The following table lists 15 crystals that contain magnesium together with their Young's modulus and transverse speed of sound, values that were obtained from MACE-MPA-0 calculations carried out in MACE.

| crystal | structure | Young's modulus (GPa) | transverse speed of sound (km/s) |
|---|---|---|---|
| MgScAu6 | P-3m1 | 82.0 | 1.4 |
| CaMgSe2 | C2/m | 38.9 | 2.1 |
| Mg2ZnCd5O8 | Cm | 72.5 | 2.2 |
| Mg3Cd4O7 | R3m | 67.3 | 2.2 |
| LuMg2 | cubic Laves | 61.9 | 2.2 |
| LuMgZn2 | Heusler | 93.6 | 2.3 |
| MgMn3F8 | Immm | 80.4 | 2.9 |
| MgZn4O5 | Imm2 | 115.0 | 2.9 |
| Mg4ZnSe5 | I4/m | 99.5 | 3.0 |
| Mg3Zn2CuO6 | Cm | 100.0 | 3.0 |
| MgS | wurtzite | 51.7 | 3.1 |
| MgCdSi4Sn2O12 | C2 | 111.6 | 3.1 |
| CaMgCr4O8 | F-43m | 140.1 | 3.6 |
| Mg3ZnO4 | P3m1 | 126.7 | 3.7 |
| MgScGaO4 | Imma | 185.7 | 4.1 |

Of all the crystals listed, MgScGaO4 shows the highest transverse speed of sound (4.1 km/s), while the lowest transverse speed of sound belongs to MgScAu6 (1.4 km/s). In most cases, a crystal whose Young's modulus is higher than that of another also has the higher transverse speed of sound of the two, though some pairs depart from this pattern.

LuMgZn2 runs against this tendency: its Young's modulus of 93.6 GPa is higher than that of MgS (51.7 GPa), yet its transverse speed of sound, 2.3 km/s, is lower than the 3.1 km/s found for MgS. The mean transverse speed of sound is 3.1 km/s among the 8 crystals that contain oxygen and 2.4 km/s among those that do not. MgScAu6 and MgMn3F8 have nearly the same Young's modulus, 82.0 GPa and 80.4 GPa, yet their values of transverse speed of sound differ clearly, at 1.4 km/s and 2.9 km/s.